## Crystals that contain fluorine and their computed band gap and electronic permittivity

Here is what I got for 10 crystals that contain fluorine. The table lists their band gap and electronic permittivity, all calculated with LDA in VASP.

```
crystal      structure  band gap (eV)  electronic relative permittivity
K2SiF6           Fm-3m           7.81                              2.02
RbF          rock salt           5.67                              2.23
LiF           wurtzite           7.80                              1.94
CsAsF6             R-3           5.51                              2.24
PbClF     half-Heusler           3.59                              4.22
LiF        zinc blende           7.93                              1.94
Cs2YAgF6         Fm-3m           2.98                              2.66
MgF2            rutile           7.10                              2.01
ScHF2           P4/mmm           2.74                              2.91
Cs2RbYF6         Fm-3m           6.33                              2.32
```

- The electronic permittivity and the band gap run against each other fairly well: a higher electronic permittivity mostly means a smaller band gap, with some exceptions.
- I'd point to K2SiF6 and LiF (wurtzite) as one exception. The electronic permittivity is 2.02 for K2SiF6 and 1.94 for LiF (wurtzite), while the band gap is 7.81 eV for K2SiF6 and 7.80 eV for LiF (wurtzite), so the band gap of K2SiF6 is larger despite its higher electronic permittivity.
- LiF (zinc blende) has the largest band gap in the table at 7.93 eV, and ScHF2 has the smallest band gap at 2.74 eV.